For 8 crystals of space group P-6m2 I computed the formation energy and mean nearest-neighbour distance with PBEsol in the unnamed code. The table gives the results. The mean atomic mass is taken from the formula and is not an output of the calculations.

| crystal | formation energy (eV/atom) | mean atomic mass (u) | mean nearest-neighbour distance (Å) |
|---|---|---|---|
| CuAgN | 0.572 | 62 | 1.9692 |
| NbAlW | 0.175 | 101 | 2.6670 |
| CaMg14Zr | 0.033 | 29 | 3.1263 |
| Pt9Mo | -0.035 | 185 | 2.7296 |
| WMoC2 | -0.237 | 76 | 2.1848 |
| Ni2SeS | -0.320 | 57 | 2.3897 |
| HfTiAl3C4 | -0.477 | 39 | 2.0635 |
| Ba2Ag2BiAs | -0.712 | 129 | 2.9917 |

There is no clear pattern connecting the formation energy with the mean nearest-neighbour distance in these data. CuAgN has the highest formation energy in the table (0.572 eV/atom), and Ba2Ag2BiAs has the lowest formation energy (-0.712 eV/atom).